Data on crystals that contain scandium: formation energy and mean nearest-neighbour distance

All formation energy and mean nearest-neighbour distance values for the 12 crystals that contain scandium below were calculated in MACE at the MACE-MPA-0 level.

| crystal | formation energy (eV/atom) | mean nearest-neighbour distance (Å) |
|---|---|---|
| LiSc (P4/nmm) | 0.07 | 3.07 |
| ScPdRu (Imma) | -0.45 | 2.72 |
| Sc3Ta3Al2N2 (Amm2) | -0.78 | 2.30 |
| Sc4AlGaIn2N8 (Fmm2) | -1.01 | 2.19 |
| BaSrScTaO6 (P4/nmm) | -3.34 | 2.19 |
| Sc2GaInN4 (I-4m2) | -0.86 | 2.18 |
| Sc3AlGaN5 (Cm) | -1.37 | 2.14 |
| ScBP2 (Cm) | -0.55 | 2.13 |
| Sc2O3 (Fdd2) | -3.55 | 2.08 |
| LuYScAlO6 (R3) | -3.51 | 2.03 |
| ScTi2AlO6 (P4/mmm) | -2.25 | 2.01 |
| ScInB2O6 (R-3) | -2.70 | 1.54 |

In general, a larger mean nearest-neighbour distance goes along with a higher formation energy in this set. BaSrScTaO6 and ScBP2 go against this: BaSrScTaO6 has the larger mean nearest-neighbour distance of the two (2.19 Å against 2.13 Å), yet its formation energy is lower (-3.34 eV/atom against -0.55 eV/atom).